Calculated heat capacity at 300 K, elastic constant C13 and linear thermal expansion coefficient at 300 K for crystals that contain antimony

For 15 crystals that contain antimony, the heat capacity at 300 K, elastic constant C13 and linear thermal expansion coefficient at 300 K were calculated with PET-OMAD-S, using UPET 0.3.1, and are listed in the table.

| crystal | isobaric heat capacity at 300 K (J/(K·mol of atoms)) | C13 (GPa) | linear thermal expansion at 300 K (×10⁻⁶/K) |
|---|---|---|---|
| K3Sb (P6_3/mmc) | 26.10 | 3.74 | 42.88 |
| Na3Sb (P6_3/mmc) | 24.87 | 4.66 | 27.54 |
| Ga2InSb3 (I-4m2) | 24.07 | 34.74 | 6.27 |
| In4SbAs3 (P3m1) | 23.98 | 29.57 | 4.33 |
| AlIn2Sb2As (I-4m2) | 23.72 | 37.62 | 6.78 |
| GaIn2Sb2P (I-4m2) | 23.71 | 39.17 | 6.05 |
| AlGa3Sb4 (P-4m2) | 23.67 | 36.33 | 6.73 |
| AlGa2Sb3 (I-4m2) | 23.57 | 36.28 | 6.46 |
| AlIn2Sb2P (I-4m2) | 23.34 | 39.57 | 5.18 |
| In4SbP3 (I-42m) | 23.22 | 44.63 | 7.42 |
| Al3GaSb4 (P-4m2) | 23.05 | 34.64 | 3.52 |
| Ga2BSb3 (P3m1) | 22.82 | 35.01 | 6.21 |
| Al2SbAs (P3m1) | 22.58 | 31.26 | 3.95 |
| Al2InSbP2 (P3m1) | 22.27 | 39.10 | 4.31 |
| B3SbAs2 (I-4m2) | 18.01 | 73.75 | 4.06 |

The linear thermal expansion coefficient at 300 K is largest for K3Sb and smallest for Al3GaSb4, with values of 42.88 ×10⁻⁶/K and 3.52 ×10⁻⁶/K. As a rule, the linear thermal expansion coefficient at 300 K is larger where the heat capacity at 300 K is higher, though the trend is not strict. Compare In4SbAs3 with In4SbP3: the heat capacity at 300 K is 23.98 J/(K·mol of atoms) for In4SbAs3 and 23.22 J/(K·mol of atoms) for In4SbP3, so In4SbAs3 has the higher heat capacity at 300 K. Its linear thermal expansion coefficient at 300 K, however, is smaller, 4.33 ×10⁻⁶/K against 7.42 ×10⁻⁶/K.